## Films with (11-20) faces that contain molybdenum: calculated mean nearest-neighbour distance and surface energy

Using UPET at the PET-OMAD-S level, the mean nearest-neighbour distance and surface energy were computed for 20 films with (11-20) faces that contain molybdenum, and the table below reports them.

```
crystal,crystal structure,film,mean nearest-neighbour distance (Å),surface energy (J/m²)
MoC(11-20),WC type,7.3 Å,2.09,3.60
WMoC(11-20),P3m1,4.5 Å,2.06,3.42
OsMo(11-20),WC type,5.5 Å,2.58,3.13
RuMo(11-20),WC type,4.1 Å,2.52,2.85
MoP(11-20),WC type,8.0 Å,2.40,2.56
MoB2(11-20),P6/mmm,6.0 Å,1.93,2.38
MoSi3C4(11-20),P3m1,6.2 Å,1.83,2.36
TiMoN2(11-20),P6_3/mmc,5.7 Å,2.00,2.35
ZrMoN2(11-20),P-6m2,4.4 Å,2.08,2.32
ZrMoP2(11-20),P-6m2,6.6 Å,2.43,2.19
MoSiC2(11-20),R3m,6.2 Å,1.87,2.15
MoN(11-20),WC type,7.1 Å,2.10,2.10
RuMoN2(11-20),P6_3/mmc,7.2 Å,2.05,2.00
NbMoN2(11-20),P-6m2,8.9 Å,2.08,1.89
HfMoN2(11-20),P-6m2,4.5 Å,2.03,1.77
Mo2O3(11-20),R-3c,9.3 Å,2.01,1.74
WMoN2(11-20),P3m1,4.4 Å,1.96,1.64
TaMoCN(11-20),P-6m2,5.4 Å,2.09,1.41
TaMoN2(11-20),P3m1,4.6 Å,1.98,1.38
NaMoO2(11-20),R-3m,7.1 Å,2.10,1.11
```

Looking at the mean nearest-neighbour distance column, OsMo(11-20) stands at the top with 2.58 Å, whereas MoSi3C4(11-20), at 1.83 Å, has the smallest mean nearest-neighbour distance of the table. Sorting the table by mean nearest-neighbour distance does not bring the surface energy into any recognisable order. The comparison of MoC(11-20) with NbMoN2(11-20) shows that nearly equal mean nearest-neighbour distance (2.09 Å against 2.08 Å) can come with a clearly different surface energy (3.60 J/m² against 1.89 J/m²).